Crystals of three elements: bulk modulus, elastic constant C11 and elastic constant C13

This screening covers 14 crystals of three elements. For each crystal, the bulk modulus, elastic constant C11 and elastic constant C13 were computed at the PET-OMat-S level using UPET.

<table>
<tr><th>crystal</th><th>bulk modulus (GPa)</th><th>C11 (GPa)</th><th>C13 (GPa)</th></tr>
<tr><td>Mg3TeSe2 (P-3m1)</td><td>55</td><td>102.6</td><td>32.4</td></tr>
<tr><td>EuSnN2 (P3m1)</td><td>83</td><td>111.9</td><td>70.1</td></tr>
<tr><td>HfTaFe4 (P6_3mc)</td><td>110</td><td>189.6</td><td>69.4</td></tr>
<tr><td>AlIn2N3 (I-4m2)</td><td>139</td><td>256.0</td><td>112.7</td></tr>
<tr><td>AlCo2Ge2 (P-3m1)</td><td>141</td><td>212.3</td><td>93.2</td></tr>
<tr><td>NiCu2Ag (P4/mmm)</td><td>142</td><td>177.2</td><td>129.0</td></tr>
<tr><td>Ta3Mn3Al2 (R3m)</td><td>159</td><td>248.5</td><td>110.0</td></tr>
<tr><td>Ag2PtIr (P4/mmm)</td><td>163</td><td>274.0</td><td>128.6</td></tr>
<tr><td>MgOsO3 (R-3)</td><td>175</td><td>234.8</td><td>127.2</td></tr>
<tr><td>Mn2Ni9Pt (P4/mmm)</td><td>183</td><td>251.7</td><td>147.3</td></tr>
<tr><td>TiCo8W3 (P3m1)</td><td>217</td><td>389.7</td><td>135.2</td></tr>
<tr><td>AlCoIr2 (P3m1)</td><td>224</td><td>416.8</td><td>106.7</td></tr>
<tr><td>CrMoC2 (R-3m)</td><td>252</td><td>436.8</td><td>180.6</td></tr>
<tr><td>Ti7C3N4 (I4mm)</td><td>256</td><td>477.0</td><td>128.5</td></tr>
</table>

Of all crystals listed, Ti7C3N4 has the highest bulk modulus (256 GPa). Mg3TeSe2 has the lowest bulk modulus (55 GPa). The elastic constant C11 generally increases with the bulk modulus. This holds for most, though not necessarily all, of the crystals. MgOsO3 and AlIn2N3 run against this trend. MgOsO3 has the higher bulk modulus (175 GPa against 139 GPa). Yet its elastic constant C11 is lower, at 234.8 GPa against 256.0 GPa. The tendency also fails for Mn2Ni9Pt compared with Ag2PtIr. The bulk modulus is 183 GPa for Mn2Ni9Pt and 163 GPa for Ag2PtIr, so Mn2Ni9Pt has the higher bulk modulus. The elastic constant C11 is 251.7 GPa for Mn2Ni9Pt and 274.0 GPa for Ag2PtIr, so that of Mn2Ni9Pt is lower.